Computed elastic constant C44, formation energy and elastic constant C13 for crystals that contain lanthanum

What follows is a table of 11 crystals that contain lanthanum with their elastic constant C44, formation energy and elastic constant C13, each value calculated with PET-OMat-S in UPET.

| crystal | structure | C44 (GPa) | formation energy (eV/atom) | C13 (GPa) |
|---|---|---|---|---|
| LaHf3Bi5 | P-62m | 9.79 | 0.312 | 31.02 |
| LaSm | R-3m | 12.11 | 0.005 | 14.31 |
| LaCo2Si | R-3m | 16.68 | -0.476 | 50.26 |
| La2CuAg | P4/mmm | 19.20 | -0.198 | 38.15 |
| LaPt2Si | R-3m | 20.85 | -1.028 | 81.60 |
| LaMgGa | P-62m | 42.76 | -0.477 | 34.24 |
| LaCeCo2Si2 | P4mm | 49.33 | -0.664 | 48.08 |
| La2Al3Ga3Pd4 | P6/mmm | 50.60 | -0.807 | 71.03 |
| LaTiAl4 | P6/mmm | 63.42 | -0.352 | 48.54 |
| LaScAl2N4 | R-3m | 77.54 | -1.185 | 85.93 |
| LaVN2 | P4/mmm | 93.63 | -0.553 | 106.85 |

Of all the crystals in the table, LaHf3Bi5 has the highest formation energy, at 0.312 eV/atom, while LaScAl2N4 has the lowest, at -1.185 eV/atom. The formation energy and the elastic constant C13 broadly run against each other here, so that a higher formation energy usually comes with a lower elastic constant C13.

An example that does not follow the pattern is LaCo2Si, whose formation energy of -0.476 eV/atom exceeds the -0.664 eV/atom of LaCeCo2Si2, while the elastic constant C13 of LaCo2Si (50.26 GPa) is higher than that of LaCeCo2Si2 (48.08 GPa). A further case is LaTiAl4 set against LaMgGa. Even though the formation energy of LaTiAl4 (-0.352 eV/atom) is higher than that of LaMgGa (-0.477 eV/atom), its elastic constant C13 is higher, at 48.54 GPa compared with 34.24 GPa for LaMgGa. The mean formation energy is -0.781 eV/atom for the 3 crystals that contain aluminium and -0.385 eV/atom for all the others.